## Table of mean nearest-neighbour distances for crystals that contain molybdenum

Using VASP with r2SCAN, I obtained the mean nearest-neighbour distances of 7 crystals that contain molybdenum, listed in the table below. The mean atomic mass follows from the formula alone and is not a result of the calculations.

| crystal | mean nearest-neighbour distance (Å) | mean atomic mass (u) |
|---|---|---|
| Nb2MoN3 (P4/mmm) | 2.15 | 54 |
| CsInMo2O8 (P-3m1) | 1.91 | 47 |
| HfMo2 (cubic Laves) | 2.82 | 123 |
| CuRuMo2 (P4mm) | 2.63 | 89 |
| TaWMoP3 (Cm) | 2.46 | 92 |
| Mo2As2O (R-3m) | 2.11 | 72 |
| Pd8Mo (I4/mmm) | 2.70 | 105 |

Looking at the mean atomic masses and mean nearest-neighbour distances together, a higher mean atomic mass is mostly accompanied by a larger mean nearest-neighbour distance. This does not hold for TaWMoP3 and CuRuMo2. Although the mean atomic mass of TaWMoP3 is higher (92 u compared with 89 u), its mean nearest-neighbour distance of 2.46 Å is smaller than the 2.63 Å of CuRuMo2. Of the crystals in the table, HfMo2 has the largest mean nearest-neighbour distance (2.82 Å) and CsInMo2O8 the smallest (1.91 Å).